Calculated change in volume per atom and distance to the site's neighbours of point defects in crystals that contain silicon

For 7 point defects in crystals that contain silicon, we calculated the change in volume per atom and distance to the site's neighbours with r2SCAN, using the unnamed plane-wave code. The results are collected in the table below.

| crystal | crystal structure | defect | change in volume (%) | mean distance to neighbours (Å) |
|---|---|---|---|---|
| HfMoSi2C4 | P3m1 | Fe-doped, cell of 32 atoms | −1.861 | 1.861 |
| ThOs2Si2 | I4/mmm | Ru-doped, cell of 25 atoms | −0.081 | 2.398 |
| CuAgHgSiSe4 | I-4 | In-doped, cell of 32 atoms | 0.733 | 2.755 |
| SiO2 | rutile | Mg-doped, cell of 48 atoms | 1.957 | 1.938 |
| CoPtSi2 | Pmc2_1 | 6.25% In | 1.996 | 2.633 |
| WSi2 | P6_222 | Sb-doped, cell of 27 atoms | 3.029 | 2.720 |
| Sr3SiO | Pnma | 25% P | 9.531 | 2.848 |

A larger change in volume per atom is mostly accompanied by a larger distance to the site's neighbours in this set, though not in every case. An example that departs from the trend is CoPtSi2 with 6.25% In. Its change in volume per atom of 1.996 % lies above the 0.733 % of In-doped CuAgHgSiSe4, yet its distance to the site's neighbours is smaller: 2.633 Å against 2.755 Å.